## Calculated transverse speed of sound, density of states near the Fermi level and formation energy of crystals of space group P4/mmm

Below are the calculated transverse speed of sound, density of states near the Fermi level and formation energy of 7 crystals of space group P4/mmm. All values were obtained with PBEsol in GPAW.

```
crystal   transverse speed of sound (km/s)  DOS within 0.2 eV of the Fermi level (states/eV per atom)  formation energy (eV/atom)
NiW                                   2.74                                                        0.9                      0.0472
Hf3Pd5                                2.10                                                        0.5                     −0.7943
ZrVC2                                 5.35                                                        0.5                     −0.5095
TaSF2                                 2.98                                                        0.4                     −2.0032
AuSn                                  0.68                                                        0.4                     −0.0698
VWSi2Ge2                              4.20                                                        0.3                     −0.2778
CdSnS2                                2.33                                                        0.2                     −0.4902
```

ZrVC2 shows the highest transverse speed of sound, 5.35 km/s, while AuSn shows the lowest transverse speed of sound, 0.68 km/s. The formation energy varies without clear dependence on the transverse speed of sound in this table.